### The gap between filled and empty levels and distance to the site's neighbours of selected vanadium-doped crystals that contain oxygen, as calculated

Each row of the table corresponds to one of 10 vanadium-doped crystals that contain oxygen and gives its gap between filled and empty levels and distance to the site's neighbours. The values were calculated with PBEsol using VASP.

| crystal | crystal structure | defect | gap between filled and empty levels (eV) | mean distance to neighbours (Å) |
|---|---|---|---|---|
| K2WO4 | C2/m | V-doped, cell of 28 atoms | 0.066 | 1.7157 |
| Rb2MoO4 | C2/m | V-doped, cell of 28 atoms | 0.032 | 1.7162 |
| Li4GeO4 | Cmcm | V-doped, cell of 36 atoms | 0.315 | 1.7958 |
| Li2ZrMoO6 | R3 | V-doped, cell of 40 atoms | 0.000 | 1.9035 |
| MgZnW2O8 | P2 | V-doped, cell of 24 atoms | 0.000 | 1.9151 |
| Nb2O5 | C2/m | V-doped, cell of 28 atoms | 1.672 | 1.9173 |
| BaTiB2O6 | R-3 | V-doped, cell of 40 atoms | 0.178 | 1.9187 |
| MgCdSn2O6 | R3 | V-doped, cell of 40 atoms | 0.000 | 1.9627 |
| BaTiO3 | Amm2 | V-doped, cell of 30 atoms | 0.000 | 1.9628 |
| BaZrO3 | cubic perovskite | V-doped, cell of 40 atoms | 0.080 | 1.9983 |

There is no evident connection between the gap between filled and empty levels and the distance to the site's neighbours of the crystals listed here.